For 12 crystals of space group Amm2, the density and volume per atom were calculated with UPET at the PET-MAD-S 1.6 level and are given in the table.

```
crystal     density (g/cm³)  volume per atom (Å³)
Hf3Nb5C8              9.793                  11.6
Zn2Be                 6.373                  12.1
TiTaAl4               5.926                  15.7
LiPb                  7.633                  23.3
Zn4TeSe3              5.381                  24.1
Y2GaPb2As             7.994                  25.5
Al3GaSb3P             4.224                  26.9
Ca2AgPb               5.672                  28.9
Al3GaSb4              4.502                  29.4
Ta3VSe10              5.154                  31.8
K2PdBr3Cl             3.339                  32.7
Cs2Pb2Cl5F            4.401                  33.1
```

- The volume per atom is largest for Cs2Pb2Cl5F (33.1 Å³) and smallest for Hf3Nb5C8 (11.6 Å³).
- For most crystals in the table, a larger volume per atom corresponds to a lower density.
- The trend is broken by Y2GaPb2As and TiTaAl4. With 25.5 Å³, Y2GaPb2As has a larger volume per atom than TiTaAl4 with 15.7 Å³, but the density of Y2GaPb2As (7.994 g/cm³) is higher than that of TiTaAl4 (5.926 g/cm³).
- Y2GaPb2As takes up more volume per atom than TiTaAl4, yet it has the higher density. The explanation is the mean atomic mass, which is 122.81 u for Y2GaPb2As and only 56.12 u for TiTaAl4.
- The same kind of exception occurs for Ta3VSe10 and Al3GaSb3P. Although Ta3VSe10 has the larger volume per atom of the two (31.8 Å³ against 26.9 Å³), its density is higher: 5.154 g/cm³ against 4.224 g/cm³.
- Density is mean atomic mass over volume per atom. For Ta3VSe10 the volume per atom is larger than for Al3GaSb3P, but its mean atomic mass, 98.82 u against 68.37 u, is larger by a greater factor, so Ta3VSe10 is the denser crystal.